### Formation energy, maximum atomic spin moment and volume per atom for a set of crystals that contain iron

Calculated formation energy, maximum atomic spin moment and volume per atom are tabulated for 12 crystals that contain iron. Calculations were done with PBE+U in VASP. Calculations like these leave open whether all of the crystals can be made. Some of them are only known on paper.

| crystal | structure | formation energy (eV/atom) | max. spin moment of an atom (μB) | volume per atom (Å³) |
|---|---|---|---|---|
| Cs6MnFeO5 | Cm | −1.454 | 4.4 | 27.59 |
| K4FeCu3F12 | Amm2 | −2.496 | 4.4 | 14.31 |
| Ba3Fe2MoO9 | P6_3/mmc | −2.501 | 4.2 | 13.78 |
| Sr6FeNi3O12 | R32 | −2.265 | 4.2 | 13.26 |
| Sr4V2Fe7O17 | C2 | −2.229 | 4.3 | 13.03 |
| Ca2FeNiO5 | Ima2 | −2.237 | 4.2 | 12.42 |
| FeAgMo2O8 | P2/c | −1.750 | 4.3 | 12.29 |
| VMn4FeO8 | C2/m | −2.069 | 4.6 | 11.96 |
| BaFe2N2O8 | P1 | −1.236 | 3.7 | 11.53 |
| TaMn2FeO6 | R3 | −2.419 | 4.6 | 11.51 |
| VFeReO6 | P4_2nm | −2.075 | 3.7 | 11.26 |
| Ti2Fe4O9 | Cc | −2.367 | 4.3 | 10.75 |

At −1.236 eV/atom, the formation energy of BaFe2N2O8 is the highest in the table. The lowest is that of Ba3Fe2MoO9, at −2.501 eV/atom. In this table, the formation energy does not follow the maximum atomic spin moment in any clear way.